Computed work function and density of states near the Fermi level of films that contain silicon

For 11 films that contain silicon, the work function and density of states near the Fermi level given below were calculated with PBEsol using VASP. The crystal structures were relaxed beforehand with PBE.

```
crystal	crystal structure	film	work function (eV)	DOS within 0.2 eV of the Fermi level (states/eV per atom)
CaSi2(11-20)	–	10 Å, Ca at the surface	4.00	0.273
HfTiSi2(010)	P2_1/m	7.4 Å	3.82	0.618
NiPdSiGe(010)	Pmc2_1	12.1 Å	4.37	0.427
HfPtSi2(100)	Pmn2_1	4.1 Å	4.59	0.436
PdSi(100)	Pnma	11.2 Å	4.92	0.413
AlNi3Si2(001)	–	8 Å, Al at the surface	4.04	0.376
TiSi2(001)	Cmcm	5.4 Å	4.49	0.520
MnAlNiSi(110)	F-43m	8.0 Å	4.68	0.419
Ca3La2Si10(11-20)	–	10 Å, La at the surface	3.78	0.343
Ta6SiC5(100)	–	10 Å, Ta at the surface	4.00	0.375
SiC(10-10)	NiAs type	12.4 Å	5.99	0.357
```

The density of states near the Fermi level does not follow the work function in any evident manner here. Among the crystals listed, HfTiSi2(010) has the highest density of states near the Fermi level, at 0.618 states/eV per atom, and CaSi2(11-20) the lowest density of states near the Fermi level, at 0.273 states/eV per atom. HfTiSi2(010) and Ca3La2Si10(11-20) have nearly the same work function (3.82 eV and 3.78 eV) but clearly different values of the density of states near the Fermi level, at 0.618 states/eV per atom and 0.343 states/eV per atom.